**Change in volume per atom, distance to the site's neighbours and density of states near the Fermi level of point defects in crystals that contain oxygen**

I ran PBEsol calculations in Quantum ESPRESSO 7.5 for 14 point defects in crystals that contain oxygen, and the table gives the resulting change in volume per atom, distance to the site's neighbours and density of states near the Fermi level.

```
crystal     crystal structure                      defect  change in volume (%)  mean distance to neighbours (Å)  DOS within 0.4 eV of the Fermi level (states/eV per atom)
BaTi2As2O              P4/mmm  Cl-doped, cell of 24 atoms                  3.40                             2.36                                                      0.647
Zn2CdCuO4                P3m1                       25% F                  3.85                             2.29                                                      0.237
LiTiO2                   R-3m                      25% Bi                 14.15                             2.28                                                      0.477
RuO2                   rutile                      25% Bi                 11.29                             2.20                                                      0.640
RhIr3O8                  Cmmm  Cl-doped, cell of 24 atoms                  3.75                             2.19                                                      0.489
Li3Ti4O8                 C2/m                      25% Hf                  4.72                             2.09                                                      0.258
NiO                 rock salt                      25% Al                  0.83                             2.05                                                      0.691
LiVO2                  P4/mmm  Mg-doped, cell of 32 atoms                  2.31                             2.02                                                      0.521
IrRuO4                   Cmmm  Sb-doped, cell of 24 atoms                  1.89                             2.01                                                      0.490
NbWO4                    Cmmm                       25% N                  1.04                             1.99                                                      0.493
Ba2LaCu3O7               Pmmm                     7.14% N                  0.66                             1.89                                                      0.377
NbV3O8                   Pmm2                     6.25% N                 −0.88                             1.87                                                      0.363
Sr2TiRuO6              P4/mmm   H-doped, cell of 40 atoms                 −0.34                             1.84                                                      0.415
BaYFeCuO5                P4mm                       20% N                 −2.19                             1.70                                                      0.304
```

Crystals with a larger distance to the site's neighbours mostly had a larger change in volume per atom as well. One exception was Cl-doped BaTi2As2O: its distance to the site's neighbours was larger than that of RuO2 with 25% Bi (2.36 Å against 2.20 Å), yet its change in volume per atom was smaller (3.40 % against 11.29 %). I found a further exception in NiO with 25% Al compared with Sb-doped IrRuO4. The distance to the site's neighbours of NiO with 25% Al was larger (2.05 Å vs. 2.01 Å), but the change in volume per atom of NiO with 25% Al was smaller (0.83 % vs. 1.89 %). LiTiO2 with 25% Bi had the largest change in volume per atom in the table (14.15 %), and BaYFeCuO5 with 20% N had the smallest change in volume per atom (−2.19 %). Similar distance to the site's neighbours did not mean similar change in volume per atom here: Zn2CdCuO4 with 25% F and LiTiO2 with 25% Bi had 2.29 Å and 2.28 Å, but 3.85 % and 14.15 %. I split the table into the 3 crystals that contain lithium and the remainder. The mean change in volume per atom was 7.06 % for the first group and 2.12 % for the second.